Crystals of space group P4/mmm that contain oxygen: formation energy, minimum optical phonon frequency, mean nearest-neighbour distance and maximum zone-centre phonon frequency without LO shift

We calculate the formation energy, minimum optical phonon frequency, mean nearest-neighbour distance and maximum zone-centre phonon frequency without LO shift of 14 crystals of space group P4/mmm that contain oxygen with MACE-MPA-0+D3(BJ), running MACE 0.3.16, and collect the results in this table.

\begin{tabular}{lrrrr}
\hline
crystal & formation energy (eV/atom) & min. optical phonon at Γ (cm⁻¹) & mean nearest-neighbour distance (Å) & max. phonon at Γ, no LO shift (cm⁻¹) \\
\hline
ZrTiPb2O6 & -2.5284 & -200 & 2.1561 & 738.3 \\
ScNbPb2O6 & -2.4228 & -192 & 2.1617 & 733.9 \\
BaSrSO & -2.3748 & -162 & 2.8637 & 227.5 \\
Ba2CaTi3O9 & -3.3150 & -153 & 2.1250 & 832.3 \\
Ca2ZrTiO6 & -3.2742 & -193 & 2.1169 & 834.2 \\
Ca2ScNbO6 & -3.1532 & -161 & 2.1197 & 821.4 \\
HfAl2PbO6 & -2.7220 & -185 & 1.9901 & 859.7 \\
ScPb2BiO6 & -1.7890 & -111 & 2.2155 & 653.1 \\
Sr2HfPbO6 & -2.7284 & -87 & 2.2404 & 735.8 \\
KScZr2O6 & -3.0034 & -316 & 2.2012 & 841.8 \\
TiPbSO2 & -1.8976 & -270 & 2.2285 & 358.8 \\
Ta2AgBiO7 & -2.1175 & -170 & 2.1131 & 888.6 \\
HfTi2Pb3O9 & -2.5768 & -183 & 2.1416 & 784.7 \\
ZrHfPb2O6 & -2.6785 & -118 & 2.2437 & 759.4 \\
\hline
\end{tabular}

Crystals with a larger mean nearest-neighbour distance mostly have a lower maximum zone-centre phonon frequency without LO shift. The tendency does not hold for KScZr2O6 and Ca2ScNbO6. Although KScZr2O6 has a larger mean nearest-neighbour distance (2.2012 Å, against 2.1197 Å for Ca2ScNbO6), its maximum zone-centre phonon frequency without LO shift of 841.8 cm⁻¹ is higher than the 821.4 cm⁻¹ of Ca2ScNbO6. The mean nearest-neighbour distance hardly separates TiPbSO2 (2.2285 Å) from ZrHfPb2O6 (2.2437 Å), yet their maximum zone-centre phonon frequencies without LO shift differ clearly, at 358.8 cm⁻¹ and 759.4 cm⁻¹.

The phonon table lists imaginary frequencies as negative numbers. Any such entry means the structure is unstable in the form given.